Calculations with LDA, carried out in CP2K, yielded the maximum atomic spin moment, density and mean nearest-neighbour distance of the 9 crystals that contain nickel shown in the table. The mean atomic mass follows from the composition and is therefore not a calculated result.

| crystal | structure | max. spin moment of an atom (μB) | mean atomic mass (u) | density (g/cm³) | mean nearest-neighbour distance (Å) |
|---|---|---|---|---|---|
| Ni3SO6 | R3 | 1.5 | 30.41 | 5.81 | 1.7766 |
| MnNi2P | Heusler | 3.5 | 50.82 | 7.91 | 2.4020 |
| FeCo2Ni | P4/mmm | 2.7 | 58.10 | 9.34 | 2.4397 |
| MnNi2Si | Heusler | 3.4 | 50.10 | 7.74 | 2.4081 |
| Co2Ni2SiGe | P3m1 | 0.1 | 55.99 | 8.85 | 2.2936 |
| MnNi | Amm2 | 2.3 | 56.82 | 9.04 | 2.4361 |
| FeNi | CsCl type | 2.8 | 57.27 | 8.86 | 2.4072 |
| Mn2CoNiGe2 | P-6m2 | 2.8 | 62.13 | 8.98 | 2.3640 |
| Mn2CoNiP2 | Pmn2_1 | 2.6 | 48.24 | 7.55 | 2.1997 |

The largest mean nearest-neighbour distance in the table is found for FeCo2Ni (2.4397 Å), the smallest for Ni3SO6 (1.7766 Å). A higher density is in general accompanied by a larger mean nearest-neighbour distance. One departure is seen for Mn2CoNiGe2, whose density of 8.98 g/cm³ is higher than the 7.74 g/cm³ of MnNi2Si, while its mean nearest-neighbour distance of 2.3640 Å is smaller than the 2.4081 Å of MnNi2Si.